### Table of band gap, formation energy, lattice parameter a and density for crystals of space group R-3m that contain nitrogen

For 8 crystals of space group R-3m that contain nitrogen I calculated the band gap, formation energy, lattice parameter a and density with HSE06, running the calculations in VASP. The results are in the table that follows.

| crystal | band gap (eV) | formation energy (eV/atom) | a (Å) | density (g/cm³) |
|---|---|---|---|---|
| ZnSnN2 | 2.0 | 0.2429 | 3.161 | 7.89 |
| NaN3 | 5.5 | -0.0585 | 3.676 | 1.81 |
| Li4IN | 2.7 | -0.6979 | 3.839 | 3.03 |
| ZnCN2 | 3.5 | -0.0486 | 3.269 | 4.05 |
| LiN3 | 5.1 | -0.0900 | 3.292 | 1.82 |
| KN3 | 5.4 | -0.1092 | 4.222 | 1.61 |
| Li4NF | 1.9 | -1.2032 | 3.431 | 1.71 |
| CdCN2 | 3.6 | 0.0524 | 3.578 | 4.71 |

On the whole, the density is higher where the formation energy is higher, though not in every case. Compare NaN3 with Li4IN. Although NaN3 has the higher formation energy, -0.0585 eV/atom against -0.6979 eV/atom, its density of 1.81 g/cm³ is lower than that of Li4IN, 3.03 g/cm³. Going down a group does not change the formation energy in one direction here: LiN3 -0.0900 eV/atom, NaN3 -0.0585 eV/atom, KN3 -0.1092 eV/atom.